Table of ionisation energy and minimum direct gap for films with (11-20) faces

For 12 films with (11-20) faces, the table gives the ionisation energy and minimum direct gap as calculated with WC. The calculations were run in SIESTA. The calculations start from structures that were relaxed earlier with r2SCAN.

```
crystal            crystal structure             film  ionisation energy (eV)  minimum direct gap (eV)
MgHgTe2(11-20)                   R3m            4.6 Å                     5.5                    2.227
GaAlN2(11-20)                   P3m1            7.9 Å                     5.6                    2.170
MgZn4Te5(11-20)                  R3m            6.5 Å                     5.4                    2.081
BaS(11-20)                 NiAs type            8.7 Å                     3.8                    1.990
Zn5Te4Se(11-20)                  R3m            8.5 Å                     5.4                    1.955
Ge3Sn(11-20)                    P3m1  8.3 Å, H-capped                     4.6                    1.234
AlGa2As3(11-20)                 P3m1           10.0 Å                     5.0                    1.196
K4HgP2(11-20)                   R-3m            5.6 Å                     1.5                    1.081
Ga2In3As5(11-20)                 R3m            8.4 Å                     4.9                    1.073
TiSiC2(11-20)                   P3m1            6.5 Å                     3.9                    0.776
GeSn4Te4Se(11-20)                R3m            6.5 Å                     4.7                    0.773
SrCuAs(11-20)               P6_3/mmc            6.3 Å                     3.4                    0.177
```

At 2.227 eV, the minimum direct gap of MgHgTe2(11-20) is the largest in this set, while SrCuAs(11-20) has the smallest minimum direct gap, 0.177 eV. As a general tendency, the ionisation energy and the minimum direct gap rise together: crystals whose ionisation energy is higher usually have a larger minimum direct gap.

One exception is Ga2In3As5(11-20) compared with BaS(11-20): its ionisation energy is higher, 4.9 eV against 3.8 eV, but its minimum direct gap of 1.073 eV is smaller than the 1.990 eV of BaS(11-20). The 3 crystals that contain arsenic have a mean minimum direct gap of 0.815 eV, against 1.587 eV for the rest.